The table lists the outward shift of the neighbours and maximum shift of a host atom of 9 point defects in crystals that contain tantalum. All values come from calculations with r2SCAN in the unnamed code.

| crystal | crystal structure | defect | mean outward shift of neighbours (Å) | max. shift of a host atom (Å) |
|---|---|---|---|---|
| TiTaNb2C4 | P2/m | Nb-on-Ti antisite, cell of 32 atoms | 0.0 | 0.027 |
| HfTaNbC3 | Imm2 | Nb-on-Hf antisite, cell of 30 atoms | 0.0 | 0.028 |
| Ta3W2 | Fmmm | Ta-on-W antisite, cell of 35 atoms | 0.0 | 0.036 |
| Ta2AsP | Imm2 | As vacancy, cell of 35 atoms | 0.0 | 0.053 |
| KTaO3 | cubic perovskite | O vacancy, cell of 39 atoms | 0.1 | 0.066 |
| TaW7N8 | Pm | W vacancy (site 1 of 7), cell of 31 atoms | 0.1 | 0.149 |
| TaVC2 | R-3m | Ta vacancy, cell of 27 atoms | 0.0 | 0.159 |
| Ta5NbN6 | Cm | Ta vacancy (site 4 of 4), cell of 23 atoms | 0.1 | 0.179 |
| TaNb3Sb4 | Pmm2 | Sb-on-Ta antisite, cell of 32 atoms | 0.1 | 0.191 |

The maximum shift of a host atom ranges from 0.027 Å for the Nb-on-Ti antisite in TiTaNb2C4 to 0.191 Å for the Sb-on-Ta antisite in TaNb3Sb4. In most pairs of crystals, the one with the larger outward shift of the neighbours also has the larger maximum shift of a host atom. The O vacancy in KTaO3 runs against this trend. Its outward shift of the neighbours is larger than that of the Ta vacancy in TaVC2 (0.1 Å against 0.0 Å), yet its maximum shift of a host atom is smaller (0.066 Å against 0.159 Å).